Table of net spin moment per atom, work function and density of states near the Fermi level for films with (100) faces

For 10 films with (100) faces, the net spin moment per atom, work function and density of states near the Fermi level were calculated with r2SCAN in VASP and collected in the table below. The geometries used here came from an earlier relaxation with PBEsol.

```
crystal          crystal structure                     film  net moment per atom (μB)  work function (eV)  DOS within 0.2 eV of the Fermi level (states/eV per atom)
Co5Ru(100)                    C2/m                    6.1 Å                     1.675                5.10                                                      1.036
FeCoPt(100)                   Imm2                    3.9 Å                     1.886                4.55                                                      0.960
FeNi3(100)                    Pmmn                    4.0 Å                     1.311                4.90                                                      0.950
FeCoNi(100)                   I4mm                    4.9 Å                     1.839                4.47                                                      0.923
Co3Pd(100)                    Imm2                    5.1 Å                     1.543                4.44                                                      0.854
CoNi2Cu2Rh(100)                  –  12 Å, Rh at the surface                     0.594                5.37                                                      0.830
CoPdGe(100)                 P4/nmm                    3.6 Å                     0.550                4.72                                                      0.652
CaMnSn(100)                 P4/nmm                   11.1 Å                     1.430                3.38                                                      0.643
MnCrAl2Ge2(100)                  –   8 Å, Cr at the surface                     0.890                4.57                                                      0.510
MgMn2InGe2(100)                  –   8 Å, In at the surface                     1.009                4.59                                                      0.498
```

Crystals with a larger net spin moment per atom tended to have a higher density of states near the Fermi level as well. Compared with CoPdGe(100), MgMn2InGe2(100) had a larger net spin moment per atom, 1.009 μB against 0.550 μB, but a lower density of states near the Fermi level, 0.498 states/eV per atom against 0.652 states/eV per atom, contrary to the tendency. Another exception was found for Co3Pd(100) and FeNi3(100). Although Co3Pd(100) had the larger net spin moment per atom, at 1.543 μB compared with 1.311 μB for FeNi3(100), its density of states near the Fermi level (0.854 states/eV per atom) was lower than that of FeNi3(100) (0.950 states/eV per atom). The largest net spin moment per atom was calculated for FeCoPt(100), at 1.886 μB, and the smallest net spin moment per atom for CoPdGe(100), at 0.550 μB.